### Net spin moments per atom across crystals of space group P4/mmm that contain oxygen

Using the unnamed code with HSE06, we computed the net spin moments per atom of 8 crystals of space group P4/mmm that contain oxygen. The table summarizes the results. Prior to these calculations, each structure was relaxed using PBEsol. The mean atomic mass column is taken from the formulas rather than computed.

```
crystal     mean atomic mass (u)  net moment per atom (μB)
VPb2AsO6                    63.6                     0.156
ZrRu2PbO6                   59.7                     0.200
PrBi2ClO4                   82.3                     0.237
ScFeBi2O6                   61.5                     0.281
Ba2TiFeO6                   47.4                     0.400
Ba2MnCrO6                   47.8                     0.500
Sr3ZnFe2O6                  44.7                     0.662
SrFeO2                      43.9                     0.986
```

The largest net spin moment per atom in the table belongs to SrFeO2 (0.986 μB), the smallest to VPb2AsO6 (0.156 μB). As the mean atomic mass rises, the net spin moment per atom mostly drops, though not in every case.

Compare PrBi2ClO4 and VPb2AsO6: PrBi2ClO4 has the higher mean atomic mass, 82.3 u against 63.6 u, yet its net spin moment per atom of 0.237 μB is larger than the 0.156 μB found for VPb2AsO6. For the 4 crystals that contain iron, the mean net spin moment per atom is 0.582 μB, compared with 0.273 μB for all other entries.